We calculated the band gap and volume per atom of 8 crystals that contain bismuth with r2SCAN+rVV10, using the unnamed plane-wave code, and the results are collected in the following table. These results do not imply that all of the crystals can be prepared. Calculations of this kind are silent on that question, and some of the structures are hypothetical.

```
crystal	band gap (eV)	volume per atom (Å³)
BaBiClO2 (Cmcm)	3.7	21.514
ScAl2BiO6 (R3)	3.4	10.313
AgBiP2Se6 (R-3)	1.6	25.662
KPb2BiO6 (I-42m)	1.2	14.537
Sr6GaBiO2 (P4/mmm)	0.0	26.616
AlInBiAs (R3m)	0.0	29.861
Bi3Se4 (R-3m)	0.0	29.088
BiI (zinc blende)	0.0	51.484
```

The volume per atom is largest for BiI (51.484 Å³) and smallest for ScAl2BiO6 (10.313 Å³). The volume per atom tends to be smaller where the band gap is larger, although the trend is not strict. An exception is BaBiClO2: its band gap (3.7 eV) is larger than that of ScAl2BiO6 (3.4 eV), yet its volume per atom (21.514 Å³) is larger than that of ScAl2BiO6 (10.313 Å³). The mean volume per atom is 18.245 Å³ for the 4 crystals that contain oxygen and 34.024 Å³ for the rest of the set.